All values below come from PBE+U calculations in VASP and give the formation energy and volume per atom of 19 crystals of space group Pnma that contain oxygen.

| crystal | formation energy (eV/atom) | volume per atom (Å³) |
|---|---|---|
| ErCoO3 | -2.675 | 10.29 |
| MgMnGeO4 | -2.429 | 12.04 |
| CsMnPO4 | -2.595 | 18.88 |
| RbCrAgO3 | -1.546 | 15.88 |
| GaCo2O3F | -1.768 | 11.87 |
| NaMnPO4 | -2.585 | 12.35 |
| CoPO4 | -2.082 | 11.66 |
| HoCoO3 | -2.666 | 10.38 |
| TbVO3 | -3.298 | 11.73 |
| SmFeO3 | -2.850 | 11.96 |
| NaVCrO4 | -2.376 | 10.53 |
| NdNiO3 | -2.442 | 11.55 |
| LiFeCO4 | -1.923 | 9.89 |
| MgCrCoO4 | -2.140 | 9.27 |
| NdMnO3 | -2.970 | 12.45 |
| Co2BO3F | -2.093 | 10.29 |
| TmNiO3 | -2.544 | 10.67 |
| LiVBO4 | -2.608 | 9.52 |
| TlNiCuO2 | -0.595 | 16.08 |

Sorted by formation energy, the crystals show no clear pattern in volume per atom. The highest formation energy belongs to TlNiCuO2 (-0.595 eV/atom), the lowest to TbVO3 (-3.298 eV/atom).